Point defects in crystals that contain antimony: change in volume per atom and distance to the site's neighbours

The table lists change in volume per atom and distance to the site's neighbours for 9 point defects in crystals that contain antimony, all calculated with WC in SIESTA.

```
crystal	crystal structure	defect	change in volume (%)	mean distance to neighbours (Å)
CsHgSb	P6_3/mmc	Ge-doped, cell of 24 atoms	-1.460	2.665
ZnHgSn2Sb4	I-4	12.5% Tl	0.634	2.896
InSb	zinc blende	Ti-doped, cell of 32 atoms	-0.744	2.707
Ga2SbAs	P-4m2	S-doped, cell of 32 atoms	-0.992	2.507
NiSb3	Im-3	25% Fe	-1.276	2.524
Na3Sb	P6_3/mmc	Cd-doped, cell of 24 atoms	-0.197	3.219
Li3Sb	P6_3/mmc	Cd-doped, cell of 24 atoms	0.098	2.956
InBSbN	P3m1	25% Si, −1.2% biaxial strain in the (0001) plane	4.130	1.958
Sr2SbF	P4/mmm	25% O	-0.648	2.404
```

At the top of the range sits Cd-doped Na3Sb, with a distance to the site's neighbours of 3.219 Å. InBSbN with 25% Si is at the bottom with 1.958 Å. No clear relation between change in volume per atom and distance to the site's neighbours shows up in this table.